**On the density of states near the Fermi level and distance to the site's neighbours of point defects in crystals that contain niobium**

Here I collect 8 point defects in crystals that contain niobium together with their density of states near the Fermi level and distance to the site's neighbours. All values come from my own r2SCAN calculations in VASP 6.6.1.

```
crystal  crystal structure                      defect  DOS within 0.4 eV of the Fermi level (states/eV per atom)  mean distance to neighbours (Å)
NbAlMoC              P-6m2                      25% Cd                                                       0.50                           3.0878
Nb3Ga                Pm-3n                    12.5% Al                                                       1.18                           2.8860
NbRu3           Cu3Au type                      25% Zr                                                       1.07                           2.8095
TaNbGa6             P4/mmm  Zn-doped, cell of 32 atoms                                                       0.17                           2.7986
NbB2                P6/mmm  Ti-doped, cell of 24 atoms                                                       0.31                           2.4152
Nb2VCN2              P-6m2  Sb-doped, cell of 24 atoms                                                       0.42                           2.2810
TaNb4N5              P-6m2                       20% C                                                       0.31                           2.2257
NbN                WC type                    12.5% Ta                                                       0.09                           2.2189
```

On the whole, crystals with a larger distance to the site's neighbours also have a higher density of states near the Fermi level, though the rule is not strict. Compare Zn-doped TaNbGa6 and Sb-doped Nb2VCN2. The distance to the site's neighbours is 2.7986 Å for Zn-doped TaNbGa6 and 2.2810 Å for Sb-doped Nb2VCN2, the density of states near the Fermi level 0.17 states/eV per atom and 0.42 states/eV per atom. Here the crystal with the larger distance to the site's neighbours has the lower density of states near the Fermi level, contrary to the trend. With 2.8095 Å and 2.7986 Å, NbRu3 with 25% Zr and Zn-doped TaNbGa6 are almost equal in distance to the site's neighbours. Their density of states near the Fermi level, however, is 1.07 states/eV per atom and 0.17 states/eV per atom. Of the crystals in the table, 3 contain nitrogen. Their mean distance to the site's neighbours is 2.2419 Å, against 2.7994 Å for the remaining ones.